Computed mean nearest-neighbour distance and density for crystals that contain germanium

The table lists the calculated mean nearest-neighbour distance and density of 8 crystals that contain germanium, obtained at the PBEsol level with VASP 6.6.1. The column of mean atomic masses derived from the formulas, not from the calculations.

| crystal | mean nearest-neighbour distance (Å) | mean atomic mass (u) | density (g/cm³) |
|---|---|---|---|
| Ni4Si3Ge (Cmc2_1) | 2.28 | 48.96 | 6.7 |
| NiPdSiGe (Pm) | 2.36 | 66.46 | 8.0 |
| V6HgGe (Pm-3) | 2.38 | 72.36 | 8.7 |
| NbCoGe (half-Heusler) | 2.44 | 74.82 | 8.3 |
| Be2GeSnSb4 (I-4) | 2.51 | 87.05 | 5.5 |
| TiPtSiGe (Pm) | 2.53 | 85.92 | 9.1 |
| Si3GeSnPb3 (Cm) | 2.55 | 112.15 | 6.4 |
| ScAuGe (P4_2/mmc) | 2.74 | 104.85 | 8.4 |

No crystal in the table exceeded the mean nearest-neighbour distance of ScAuGe, which came to 2.74 Å, and none fell below the 2.28 Å of Ni4Si3Ge. Crystals with a higher mean atomic mass mostly had a larger mean nearest-neighbour distance as well. A counterexample came from Be2GeSnSb4 and TiPtSiGe: with 87.05 u the mean atomic mass of Be2GeSnSb4 was higher than the 85.92 u of TiPtSiGe, but its mean nearest-neighbour distance of 2.51 Å was smaller than 2.53 Å.